### Computed data for point defects in crystals that contain gallium: defect formation energy, maximum gap near the Fermi level and maximum shift of a host atom

For 8 point defects in crystals that contain gallium, the table gives the defect formation energy, maximum gap near the Fermi level and maximum shift of a host atom as calculated with PBEsol in VASP 6.6.1.

\begin{tabular}{lrrrrr}
\hline
crystal & crystal structure & defect & defect formation energy (eV) & max. gap near the Fermi level (eV) & max. shift of a host atom (Å) \\
\hline
Al6GaAs6P & Cm & Al vacancy (site 6 of 6), cell of 27 atoms & 4.13 & 1.074 & 0.277 \\
AlGaInP3 & Imm2 & P vacancy (next to 2 Al and 2 Ga), cell of 29 atoms & 3.79 & 0.786 & 0.235 \\
Sc2GaN3 & P3m1 & Ga vacancy (site 1 of 2), cell of 35 atoms & 6.58 & 1.098 & 0.623 \\
Al7GaN8 & Pmm2 & H interstitial, cell of 33 atoms & 2.88 & 3.091 & 0.165 \\
Ga2InP3 & I-4m2 & In vacancy, cell of 29 atoms & 3.62 & 0.920 & 0.408 \\
GaIn3Cd2O8 & R-3m & In interstitial, cell of 29 atoms & 2.93 & 0.217 & 1.888 \\
AlGa2As3 & Imm2 & As-on-Al antisite, cell of 30 atoms & 2.12 & 0.426 & 0.140 \\
GaAlAs2 & Cm & Al-on-Ga antisite (site 2 of 4), cell of 32 atoms & -0.25 & 1.136 & 0.006 \\
\hline
\end{tabular}

In general, the maximum shift of a host atom is larger for crystals whose defect formation energy is higher. One exception is the Al vacancy in Al6GaAs6P, whose defect formation energy (4.13 eV) is higher than that of the In interstitial in GaIn3Cd2O8 (2.93 eV) while its maximum shift of a host atom (0.277 Å) is smaller than that of the In interstitial in GaIn3Cd2O8 (1.888 Å). Of all entries, the Ga vacancy in Sc2GaN3 has the highest defect formation energy and the Al-on-Ga antisite in GaAlAs2 the lowest defect formation energy, with 6.58 eV and -0.25 eV.